Lattice parameter a, minimum optical phonon frequency, maximum zone-centre phonon frequency without LO shift and formation energy of crystals with the half-Heusler structure that contain tin: calculated values

Please find below the lattice parameter a, minimum optical phonon frequency, maximum zone-centre phonon frequency without LO shift and formation energy of 10 crystals with the half-Heusler structure that contain tin, which I calculated with PET-MAD-S 1.6 in UPET.

| crystal | a (Å) | min. optical phonon at Γ (cm⁻¹) | max. phonon at Γ, no LO shift (cm⁻¹) | formation energy (eV/atom) |
|---|---|---|---|---|
| ScCuSn | 6.196 | 186.4 | 226 | -0.591 |
| LiMgSn | 6.420 | 145.0 | 379 | -0.109 |
| LiScSn | 6.310 | 170.2 | 440 | -0.397 |
| ScInSn | 6.810 | 99.3 | 168 | -0.009 |
| NaScSn | 6.752 | 109.7 | 255 | 0.126 |
| KInSn | 7.388 | 118.2 | 165 | -0.177 |
| LiInSn | 6.690 | 155.1 | 224 | -0.308 |
| LiAlSn | 6.419 | 261.1 | 282 | -0.232 |
| InPtSn | 6.421 | 129.3 | 130 | -0.569 |
| InAgSn | 6.776 | 60.4 | 131 | 0.134 |

The lattice parameter a and the minimum optical phonon frequency tend to move in opposite directions: crystals with a larger lattice parameter a mostly show a lower minimum optical phonon frequency. An exception can be seen in KInSn, whose lattice parameter a (7.388 Å) is larger than that of InAgSn (6.776 Å), while its minimum optical phonon frequency (118.2 cm⁻¹) is higher than that of InAgSn (60.4 cm⁻¹). LiAlSn and InPtSn have nearly the same lattice parameter a (6.419 Å and 6.421 Å) but clearly different values of minimum optical phonon frequency (261.1 cm⁻¹ and 129.3 cm⁻¹).